We have now calculated the density, effective hole mass, effective electron mass and mean nearest-neighbour distance for 11 crystals of space group Pnnm, using PBEsol in VASP, and the results are collected in the table.

| crystal | density (g/cm³) | hole mass (mₑ) | electron mass (mₑ) | mean nearest-neighbour distance (Å) |
|---|---|---|---|---|
| Ca3In2P4 | 3.8 | 0.203 | 0.22 | 2.667 |
| CaI2 | 4.1 | 0.633 | 0.63 | 3.092 |
| LaAuSe2 | 7.5 | 0.639 | 0.33 | 2.578 |
| FeSe2 | 7.4 | 0.645 | 1.26 | 2.330 |
| RuSe2 | 8.0 | 0.653 | 0.50 | 2.440 |
| LiAuS2 | 5.9 | 0.947 | 0.83 | 2.440 |
| MgBe2B2O6 | 3.2 | 1.605 | 1.81 | 1.513 |
| Al2SiO5 | 3.1 | 3.008 | 0.44 | 1.709 |
| CaCl2 | 2.2 | 3.158 | 0.89 | 2.719 |
| Mg3B2O6 | 3.1 | 3.304 | 0.44 | 1.571 |
| CaF2 | 2.7 | 4.611 | 0.60 | 2.244 |

RuSe2 comes out on top for density with 8.0 g/cm³, while CaCl2 sits at the bottom with 2.2 g/cm³. On the whole, the density goes down as the effective hole mass goes up, although some crystals may not fit the trend. RuSe2 and Ca3In2P4 go against this. The effective hole mass of RuSe2 is larger (0.653 mₑ versus 0.203 mₑ), but its density, 8.0 g/cm³, is higher than the 3.8 g/cm³ of Ca3In2P4. The effective hole mass barely separates CaI2 from FeSe2, at 0.633 mₑ and 0.645 mₑ, while the density does, at 4.1 g/cm³ and 7.4 g/cm³. If we take only the 3 crystals that contain selenium, their mean density is 7.6 g/cm³, while the rest of the table averages 3.5 g/cm³.